# Calculated minimum direct gaps of crystals that contain phosphorus

Below are 12 crystals that contain phosphorus with their minimum direct gaps. The values come from GLLB-SC calculations run in GPAW. The crystal structures were relaxed beforehand with HSE06. No calculation lies behind the mean atomic mass. It follows directly from the formula.

| crystal | mean atomic mass (u) | minimum direct gap (eV) |
|---|---|---|
| SiSnPb2P4 (I-4) | 86 | 0.780 |
| MgPbP2 (I-42d) | 73 | 1.268 |
| InP (wurtzite) | 73 | 1.480 |
| CdGeP2 (I-42d) | 62 | 1.588 |
| ZnSnP2 (I-42d) | 62 | 1.651 |
| Al3BP4 (Amm2) | 27 | 1.726 |
| Zn4SiSn3P8 (C2) | 56 | 2.127 |
| Cd2SiSnP4 (I-4) | 62 | 2.175 |
| ZnGeP2 (I-42d) | 50 | 2.257 |
| CdSiP2 (I-42d) | 51 | 2.370 |
| Al3InP4 (Amm2) | 40 | 2.582 |
| CdP2 (Pna2_1) | 58 | 2.672 |

In most pairs of crystals, the one with the higher mean atomic mass has the smaller minimum direct gap. CdP2 and Al3BP4 go against this. Although CdP2 has the higher mean atomic mass of the two (58 u and 27 u), its minimum direct gap of 2.672 eV is larger than the 1.726 eV of Al3BP4. Among these crystals, CdP2 has the largest minimum direct gap (2.672 eV) and SiSnPb2P4 the smallest minimum direct gap (0.780 eV).